## Results for crystals of space group P3m1 that contain oxygen: formation energy, density and density of states near the Fermi level

Calculated values of formation energy, density and density of states near the Fermi level are given below for 9 crystals of space group P3m1 that contain oxygen. All calculations were performed with PBEsol in the unnamed code.

| crystal | formation energy (eV/atom) | density (g/cm³) | DOS within 0.2 eV of the Fermi level (states/eV per atom) |
|---|---|---|---|
| MgCd2CoO4 | -1.2645 | 5.63 | 0.3 |
| LaY2TiO6 | -3.2542 | 5.91 | 0.2 |
| TiSnO | -1.5539 | 5.39 | 0.5 |
| InAgTeO | -0.3822 | 6.88 | 0.5 |
| ZnCd2CuO4 | -0.9029 | 6.37 | 0.5 |
| MgCd2SnO4 | -1.3402 | 5.71 | 0.1 |
| W2CO | -0.2190 | 13.70 | 0.4 |
| ZnCd2SnO4 | -1.0494 | 6.36 | 0.1 |
| LiMnSO | -1.2431 | 4.14 | 0.3 |

Of the listed crystals, W2CO has the highest density, at 13.70 g/cm³, and LiMnSO the lowest, at 4.14 g/cm³. Crystals with a higher formation energy mostly have a higher density as well. Not all crystals follow this pattern. For LiMnSO, the formation energy is -1.2431 eV/atom and thus higher than the -3.2542 eV/atom of LaY2TiO6, while the density of LiMnSO (4.14 g/cm³) is lower than that of LaY2TiO6 (5.91 g/cm³).